### Computed maximum atomic spin moments for crystals of three elements

We ran HSEsol in the unnamed code on 10 crystals of three elements. What came out is the maximum atomic spin moments you see in the table. We didn't relax the structures in this step. They'd been relaxed with PBE before. The mean atomic mass isn't a calculated result. It follows straight from the formula.

| crystal | max. spin moment of an atom (μB) | mean atomic mass (u) |
|---|---|---|
| FeNiH4 (Cmmm) | 2.51 | 19.76 |
| VPO4 (Cmcm) | 1.53 | 24.32 |
| Mn2HN (R-3m) | 2.92 | 31.22 |
| Cr2NiO3 (P-3m1) | 2.96 | 35.11 |
| CaFe2S4 (I4_1/amd) | 1.27 | 40.00 |
| FeNiCl4 (Cmmm) | 3.56 | 42.72 |
| FeSbO3 (R3c) | 3.91 | 45.12 |
| In2CuO4 (spinel) | 0.60 | 51.03 |
| NiCu2Te3 (P-6m2) | 0.90 | 94.76 |
| Eu2TeS (P4/mmm) | 6.92 | 115.90 |

The maximum atomic spin moment doesn't tell you much about the mean atomic mass here. They aren't related in any clear way. For the maximum atomic spin moment, the two ends are Eu2TeS at 6.92 μB and In2CuO4 at 0.60 μB.